All 8 crystals of three elements in the table were run through SIESTA with revPBE+D3(BJ) to obtain their Young's modulus, band gap and volume per atom.

```
crystal,Young's modulus (GPa),band gap (eV),volume per atom (Å³)
In4SbP3 (P-43m),68.4,0.184,27.737
In2AsP (P-4m2),72.9,0.335,27.046
In4AsP3 (P-43m),75.0,0.599,26.309
Ga2SeS (P-3m1),56.3,1.238,22.878
Al3AsP2 (P3m1),115.8,1.294,20.784
Al2CdS4 (spinel),84.7,2.683,19.094
ZnAl2S4 (spinel),114.8,2.556,17.713
ZnGeN2 (P3m1),165.8,0.000,11.768
```

On the whole, Young's modulus and volume per atom move in opposite directions. Where the Young's modulus is higher, the volume per atom is mostly smaller. Compared with Ga2SeS, In2AsP has a higher Young's modulus, 72.9 GPa against 56.3 GPa, and nevertheless a larger volume per atom, 27.046 Å³ against 22.878 Å³. At the top of the range sits ZnGeN2, with a Young's modulus of 165.8 GPa. Ga2SeS is at the bottom with 56.3 GPa. Mean Young's modulus: 72.1 GPa for the 3 crystals that contain indium, 107.5 GPa for all others.